### Crystals of space group P4/mmm that contain oxygen, calculated band gaps

The band gaps of 8 crystals of space group P4/mmm that contain oxygen were calculated with PBE in PySCF 2.15.1 and are listed below. All structures were first relaxed with PBEsol. Unlike the other columns, the mean atomic mass is not a result of the calculations but of the formula.

| crystal | mean atomic mass (u) | band gap (eV) |
|---|---|---|
| Ba2TiNbO6 | 51 | 0.00 |
| KScSn2O6 | 42 | 1.37 |
| BaTi2PbO6 | 54 | 1.80 |
| CaHf2SnO6 | 61 | 2.81 |
| SrHf2SnO6 | 66 | 3.03 |
| BaHf2SnO6 | 71 | 3.19 |
| BaSrHf2O6 | 68 | 3.69 |
| BaCaHf2O6 | 63 | 3.69 |

The band gap tends to be larger where the mean atomic mass is higher. This does not hold for BaHf2SnO6 and BaCaHf2O6. The mean atomic mass of BaHf2SnO6, 71 u, exceeds the 63 u of BaCaHf2O6, but the band gap of BaHf2SnO6 is smaller: 3.19 eV against 3.69 eV. Of the crystals, 5 contain hafnium. Their mean band gap is 3.28 eV, against 1.06 eV for the others. The band gap rises step by step along CaHf2SnO6 2.81 eV, SrHf2SnO6 3.03 eV, BaHf2SnO6 3.19 eV, where one element is replaced by the next in its group.